This section records the maximum shift of a host atom, outward shift of the neighbours and defect formation energy calculated for 8 germanium vacancies. All values came from PBEsol calculations carried out in VASP 6.6.1.

```
crystal       crystal structure                                                               defect  max. shift of a host atom (Å)  mean outward shift of neighbours (Å)  defect formation energy (eV)
Ge3Sn2Te2Se3                 Cm                           Ge vacancy (site 1 of 3), cell of 29 atoms                          0.245                                  0.02                          0.50
Ag2GeS3                  Cmc2_1                                         Ge vacancy, cell of 35 atoms                          0.932                                 -0.36                          2.31
Ti3Co3SiGe2                 P-6                 Ge vacancy (next to 6 Co and 3 Ti), cell of 26 atoms                          0.527                                 -0.22                          2.83
Ti2Pt2SiGe                  R3m                                         Ge vacancy, cell of 23 atoms                          0.061                                  0.03                          4.00
Si2GeN4                      Pm                           Ge vacancy (site 2 of 2), cell of 27 atoms                          0.162                                  0.00                          9.33
Ge2SiN4                  P2_1/m                           Ge vacancy (site 1 of 2), cell of 27 atoms                          0.191                                  0.07                          9.44
SiGeO4                     Cmmm  Ge vacancy, +2% biaxial strain in the (001) plane, cell of 23 atoms                          0.146                                  0.09                         10.79
Li4GeO4                    Cmcm                                         Ge vacancy, cell of 35 atoms                          0.166                                  0.07                         12.55
```

The outward shift of the neighbours ranged from -0.36 Å for the Ge vacancy in Ag2GeS3 to 0.09 Å for the Ge vacancy in SiGeO4. A larger outward shift of the neighbours was usually found in the crystals whose defect formation energy was higher. One exception was the Ge vacancy in Ti3Co3SiGe2, whose defect formation energy of 2.83 eV was higher than the 0.50 eV of the Ge vacancy in Ge3Sn2Te2Se3, while its outward shift of the neighbours, -0.22 Å, was smaller than that of the Ge vacancy in Ge3Sn2Te2Se3, 0.02 Å.